Calculated values of ionisation energy and minimum direct gap for 7 films with (11-20) faces follow. Method: HSE06. Program: VASP. Structures: relaxed with PBEsol before these calculations.

```
crystal,crystal structure,film,ionisation energy (eV),minimum direct gap (eV)
GeSn4Te5(11-20),R-3m,4.4 Å,4.63,1.000
SnPbSeS(11-20),R3m,6.3 Å,4.43,1.020
SiGe3(11-20),P3m1,"9.9 Å, H-capped",4.92,2.086
ScInN2(11-20),P3m1,7.1 Å,5.23,2.507
Cd2SeS(11-20),P3m1,4.2 Å,6.60,3.218
AlH3(11-20),R-3c,11.0 Å,7.27,3.536
CsRbSnF6(11-20),P3m1,6.2 Å,9.49,7.562
```

- Of all entries, CsRbSnF6(11-20) shows the largest minimum direct gap (7.562 eV) and GeSn4Te5(11-20) the smallest minimum direct gap (1.000 eV).
- A higher ionisation energy mostly goes with a larger minimum direct gap in this table.
- GeSn4Te5(11-20) has a higher ionisation energy than SnPbSeS(11-20) (4.63 eV against 4.43 eV). Its minimum direct gap is nevertheless smaller: 1.000 eV against 1.020 eV.